UPET 0.3.1 calculations at the PET-OMat-S+D3(BJ) level were carried out for 13 point defects in crystals that contain silicon, and the resulting change in volume per atom and distance to the site's neighbours are tabulated below.

| crystal | crystal structure | defect | change in volume (%) | mean distance to neighbours (Å) |
|---|---|---|---|---|
| SiCO4 | P2_1 | B-doped, cell of 24 atoms | 3.5 | 1.480 |
| Si2GeN4 | Pm | 12.5% C | 2.1 | 1.831 |
| ZnSiN2 | R3m | Al-doped, +0.8% biaxial strain in the (0001) plane, cell of 28 atoms | -0.9 | 1.868 |
| Si3GeO8 | Immm | Al-doped, cell of 48 atoms | 0.1 | 1.872 |
| SiGe2Sn3N8 | Pm | 6.25% C | 0.5 | 1.919 |
| SiC | P6_3mc | 6.25% Ag | 2.3 | 2.126 |
| ZnAg2SiO4 | Pc | S-doped, cell of 32 atoms | 2.6 | 2.147 |
| SiO2 | Ibam | Se-doped, cell of 54 atoms | 3.8 | 2.214 |
| Mg2SiO4 | P-3m1 | 25% Na | 4.6 | 2.265 |
| SiGe3O8 | P2/m | 6.25% Cl | 9.1 | 2.334 |
| SiGe2SnO8 | C2/m | 6.25% Cl | 8.8 | 2.346 |
| NaSi | C2/c | Ge-doped, cell of 32 atoms | 0.3 | 2.494 |
| InSiTe3 | P-31m | Bi-doped, cell of 30 atoms | -0.5 | 2.678 |

The largest distance to the site's neighbours in the table is found for Bi-doped InSiTe3 (2.678 Å), the smallest for B-doped SiCO4 (1.480 Å). The distance to the site's neighbours and the change in volume per atom do not appear to be related in any clear way here. The 3 crystals that contain nitrogen have a mean distance to the site's neighbours of 1.873 Å, the others one of 2.196 Å.